The table listed the mean nearest-neighbour distance and density of 8 crystals that contain nickel, calculated with SevenNet-l3i5 in SevenNet. The mean atomic mass was not a calculated result. It followed directly from the chemical formula.

```
crystal,structure,mean atomic mass (u),mean nearest-neighbour distance (Å),density (g/cm³)
Fe2Ni3S2,R-3m,50,2.254,6.6
CoNi3Si2Ge2,Pm,55,2.327,7.1
Fe5Co4Ni,P4/mmm,57,2.422,8.4
NiSi,P4/mmm,43,2.470,6.5
Fe2NiIr,P4/mmm,91,2.517,12.0
Zn2Ni2SbAs,P4mm,74,2.552,8.0
YNi3,R-3m,66,2.553,7.6
NiCu2AuSn4,P3m1,107,2.615,9.0
```

Of the crystals listed, NiCu2AuSn4 had the largest mean nearest-neighbour distance, 2.615 Å, and Fe2Ni3S2 had the smallest mean nearest-neighbour distance, 2.254 Å. Crystals with a larger mean nearest-neighbour distance tended to have a higher mean atomic mass as well. An exception was NiSi: its mean nearest-neighbour distance of 2.470 Å was larger than the 2.327 Å of CoNi3Si2Ge2, yet its mean atomic mass, 43 u, was lower than that of CoNi3Si2Ge2, 55 u.